**A table of work function and density of states near the Fermi level for films that contain vanadium**

Here we have 15 films that contain vanadium. For each one the table gives the work function and density of states near the Fermi level. These are calculated values, from LDA runs in SIESTA. Keep in mind where the structures come from. They were relaxed earlier with PBE.

```
crystal        crystal structure                    film  work function (eV)  DOS within 0.2 eV of the Fermi level (states/eV per atom)
VAg3(111)             Cu3Au type                   7.2 Å               4.512                                                       0.98
TiVO4(100)                 I-4m2                   3.8 Å               5.050                                                       0.61
Nb5V2Mn3(010)                  –  11 Å, V at the surface               4.488                                                       1.17
Nb2VSn(010)                 Ama2                  11.0 Å               4.451                                                       1.17
YVSi2(010)                Pmc2_1                  16.1 Å               3.009                                                       0.72
TiVWN3(010)                 Amm2                   8.5 Å               4.094                                                       0.54
ScVGe4(110)                 F222                   4.4 Å               4.253                                                       0.66
Ta2VC3(110)               I4/mmm                   4.4 Å               3.713                                                       0.45
TaVO4(100)                  Cmmm                   9.9 Å               4.537                                                       0.42
VBiN2F2(010)                Cmmm                   3.8 Å               5.310                                                       0.71
VPt4Mo(100)                 C2/m                  16.8 Å               5.364                                                       0.95
VCoCu(100)                  I4mm                   4.5 Å               4.127                                                       1.39
VO2(100)                  rutile                  11.5 Å               6.051                                                       0.53
TiVSi4(010)               P2_1/m                   7.1 Å               4.545                                                       0.55
TaVH(010)                   Fdd2                   6.8 Å               4.421                                                       0.79
```

Start with the extremes. VO2(100) has the largest work function in the table, at 6.051 eV. YVSi2(010) has the smallest, at 3.009 eV. Look at the work function and density of states near the Fermi level columns side by side. No clear trend appears in this set. The work function of Nb5V2Mn3(010) is 4.488 eV. That of TaVO4(100) is 4.537 eV, almost the same. The density of states near the Fermi level values are 1.17 states/eV per atom and 0.42 states/eV per atom. These differ clearly. Now group the crystals. Take the 3 that contain oxygen. Their work function averages 5.213 eV. For the rest, the average is 4.357 eV.